Below are the maximum atomic spin moment and band gap for 10 crystals of space group R-3m that contain oxygen. I computed every value with HSE06 in the unnamed plane-wave code. Before these runs, the structures were relaxed with PBE.

```
crystal     max. spin moment of an atom (μB)  band gap (eV)
Li2Mn3CoO8                              2.37            0.0
Mn3Cr3O8                                4.04            0.0
Li4MnCo3O8                              1.96            0.0
VAuO2                                   0.83            0.0
Mn3Fe3O8                                4.01            0.0
Li2Mn3NiO8                              2.70            2.1
MnO                                     4.26            2.9
Li2MgMn3O8                              2.69            3.4
CaLi2Mn3O8                              2.70            3.4
NiO                                     1.68            4.4
```

Of all rows, MnO shows the largest maximum atomic spin moment, at 4.26 μB. The smallest maximum atomic spin moment belongs to VAuO2, at 0.83 μB. I find no clear relation between the band gap and the maximum atomic spin moment in this table.